# Computed effective hole mass and band gap of crystals that contain phosphorus

For 9 crystals that contain phosphorus I ran rSCAN calculations in VASP 6.6.1. The table gives the resulting effective hole mass and band gap. Before computing the values, I relaxed the structures with r2SCAN.

| crystal | hole mass (mₑ) | band gap (eV) |
|---|---|---|
| Li6AsPO8 (P23) | 2.0 | 5.3 |
| GaPO4 (Pnma) | 1.9 | 4.6 |
| SiGeP2O (P2_1) | 0.8 | 1.5 |
| Al6SbAsP4 (C222) | 0.3 | 1.5 |
| SrCaPCl (P4/mmm) | 0.2 | 0.4 |
| Al2In3As3P2 (R3m) | 0.2 | 1.0 |
| Ga6SbAsP4 (C222) | 0.2 | 1.1 |
| Ga2In2AsP3 (R3m) | 0.2 | 0.6 |
| In2AsP (I-42d) | 0.1 | 0.5 |

Crystals with a larger band gap mostly have a larger effective hole mass too. One exception: In2AsP has a larger band gap than SrCaPCl, 0.5 eV against 0.4 eV, but its effective hole mass is smaller, 0.1 mₑ against 0.2 mₑ.